### Point defects in crystals that contain oxygen, calculated defect formation energy, outward shift of the neighbours and gap between filled and empty levels

I calculated the defect formation energy, outward shift of the neighbours and gap between filled and empty levels for 19 point defects in crystals that contain oxygen with PBEsol, using VASP, and list the results below.

<table>
<tr><th>crystal</th><th>crystal structure</th><th>defect</th><th>defect formation energy (eV)</th><th>mean outward shift of neighbours (Å)</th><th>gap between filled and empty levels (eV)</th></tr>
<tr><td>ZnWO4</td><td>P2/c</td><td>W vacancy, cell of 23 atoms</td><td>16.7</td><td>0.19</td><td>0.00</td></tr>
<tr><td>MgSc2O4</td><td>spinel</td><td>Mg vacancy, cell of 27 atoms</td><td>9.2</td><td>0.18</td><td>0.00</td></tr>
<tr><td>ZrHfGe2O8</td><td>I-4</td><td>Ge vacancy (site 1 of 2), cell of 23 atoms</td><td>11.3</td><td>0.17</td><td>0.31</td></tr>
<tr><td>ZrTiO4</td><td>I-4m2</td><td>Zr vacancy, −1% biaxial strain in the (001) plane, cell of 29 atoms</td><td>16.4</td><td>0.16</td><td>0.00</td></tr>
<tr><td>MgGaInO4</td><td>R3m</td><td>Ga vacancy, cell of 27 atoms</td><td>9.2</td><td>0.14</td><td>0.00</td></tr>
<tr><td>CaTi2PbO6</td><td>P4mm</td><td>Pb-on-Ti antisite (site 1 of 2), cell of 40 atoms</td><td>8.5</td><td>0.13</td><td>1.94</td></tr>
<tr><td>InCuO2</td><td>R-3m</td><td>In-on-Cu antisite, cell of 28 atoms</td><td>0.0</td><td>0.10</td><td>0.17</td></tr>
<tr><td>NaNbO3</td><td>R-3</td><td>Na vacancy, cell of 39 atoms</td><td>5.1</td><td>0.07</td><td>0.00</td></tr>
<tr><td>ZnAlGaO4</td><td>R3m</td><td>Ga-on-Al antisite, cell of 28 atoms</td><td>2.5</td><td>0.05</td><td>1.76</td></tr>
<tr><td>K2TaNbO6</td><td>Fm-3m</td><td>K vacancy, cell of 29 atoms</td><td>4.5</td><td>0.02</td><td>0.00</td></tr>
<tr><td>SiGeO4</td><td>Pmmm</td><td>Si-on-Ge antisite (site 2 of 2), cell of 36 atoms</td><td>−3.2</td><td>−0.07</td><td>3.01</td></tr>
<tr><td>ScAl2InO6</td><td>P-3m1</td><td>O vacancy (site 1 of 3), cell of 29 atoms</td><td>6.7</td><td>−0.09</td><td>0.35</td></tr>
<tr><td>Al2GaInO6</td><td>R3</td><td>Ga-on-In antisite, cell of 40 atoms</td><td>−0.8</td><td>−0.11</td><td>3.13</td></tr>
<tr><td>ScAl3O6</td><td>P-3m1</td><td>Al-on-Sc antisite, cell of 40 atoms</td><td>1.4</td><td>−0.13</td><td>3.49</td></tr>
<tr><td>ZrHf2TiO8</td><td>I-4</td><td>O vacancy (4-fold site), cell of 23 atoms</td><td>5.8</td><td>−0.15</td><td>0.45</td></tr>
<tr><td>MgZnCdO3</td><td>Cmc2_1</td><td>Zn-on-Cd antisite, cell of 24 atoms</td><td>−0.8</td><td>−0.17</td><td>0.97</td></tr>
<tr><td>Si3SnO8</td><td>Cmmm</td><td>O vacancy (next to 1 O, 2 Si and 1 Sn), cell of 23 atoms</td><td>3.9</td><td>−0.21</td><td>2.89</td></tr>
<tr><td>TiSiO4</td><td>F-43m</td><td>O vacancy, cell of 23 atoms</td><td>5.8</td><td>−0.23</td><td>2.51</td></tr>
<tr><td>Zr2SiGeO8</td><td>I-4</td><td>O vacancy (next to 1 Ge), cell of 23 atoms</td><td>3.9</td><td>−0.34</td><td>2.75</td></tr>
</table>

As a rule, a larger outward shift of the neighbours goes with a smaller gap between filled and empty levels here, with some exceptions. The tendency does not hold for the Si-on-Ge antisite in SiGeO4 and the Zn-on-Cd antisite in MgZnCdO3. Although the Si-on-Ge antisite in SiGeO4 has the larger outward shift of the neighbours, −0.07 Å compared with −0.17 Å, its gap between filled and empty levels of 3.01 eV is larger than the 0.97 eV of the Zn-on-Cd antisite in MgZnCdO3. Averaged over the 4 crystals that contain silicon, the outward shift of the neighbours is −0.21 Å. For the rest it is 0.04 Å. I find the largest value of outward shift of the neighbours for the W vacancy in ZnWO4, 0.19 Å, and the smallest for the O vacancy in Zr2SiGeO8, −0.34 Å.

All defects here are neutral. Their energies refer to atoms exchanged with the pure elements.